### Crystals of space group Pmc2_1 that contain oxygen: band gaps

Calculations with PBE in GPAW 26.7.0 were performed for 20 crystals of space group Pmc2_1 that contain oxygen, and the resulting band gaps are collected in the table below. It should be noted that the mean atomic mass is taken from the formula rather than from the calculations.

| crystal | band gap (eV) | mean atomic mass (u) |
|---|---|---|
| HfVO4 | 0.000 | 49 |
| TiVO4 | 0.000 | 27 |
| MnZnO2 | 0.000 | 38 |
| ZnCuO2 | 0.000 | 40 |
| AgSbO2 | 0.654 | 65 |
| MgCdSn2O6 | 1.363 | 47 |
| NbVO5 | 1.479 | 32 |
| TaVO5 | 1.497 | 45 |
| MgZnSn2O6 | 1.509 | 42 |
| WSnO5 | 1.642 | 55 |
| WGeO5 | 2.202 | 48 |
| MgZnGe2O6 | 2.212 | 33 |
| TiWO5 | 2.261 | 45 |
| TaNbAs2O10 | 2.727 | 42 |
| TaNbO5 | 2.745 | 51 |
| LaNbO4 | 2.782 | 49 |
| MgHf2ZnO6 | 3.547 | 54 |
| BaPbS2O8 | 4.281 | 45 |
| SrPbS2O8 | 4.300 | 41 |
| LiHO | 4.604 | 8 |

The 4 crystals that contain vanadium have a mean band gap of 0.744 eV, the others one of 2.302 eV. No consistent connection is found between the band gap and the mean atomic mass of the crystals listed.

Whether each of these crystals can actually be made is not established by such calculations. Some are known only on paper.